**Computed effective hole mass and effective electron mass for crystals that contain carbon**

For 8 crystals that contain carbon, the table gives the effective hole mass and effective electron mass. The calculations used SCAN as implemented in GPAW.

```
crystal            hole mass (mₑ)  electron mass (mₑ)
CO2 (P4_12_12)                1.4                0.90
GeC3O8 (C2)                   2.1                0.88
SiC (wurtzite)                0.7                0.35
GeC (P6_3mc)                  0.4                0.32
GeC (zinc blende)             0.3                0.31
GeSiC2 (R3m)                  0.4                0.30
SiC (zinc blende)             0.5                0.29
SnC (zinc blende)             0.2                0.08
```

CO2 has the largest effective electron mass, at 0.90 mₑ, and SnC the smallest, at 0.08 mₑ. In general, a larger effective hole mass goes with a larger effective electron mass, with some exceptions.

SiC (zinc blende) and GeC (zinc blende) go against this tendency. The effective hole mass of SiC (zinc blende) is larger (0.5 mₑ against 0.3 mₑ), yet its effective electron mass is smaller (0.29 mₑ against 0.31 mₑ). The effective electron mass shows no steady trend down the group (SiC (zinc blende) 0.29 mₑ, GeC (zinc blende) 0.31 mₑ, SnC 0.08 mₑ).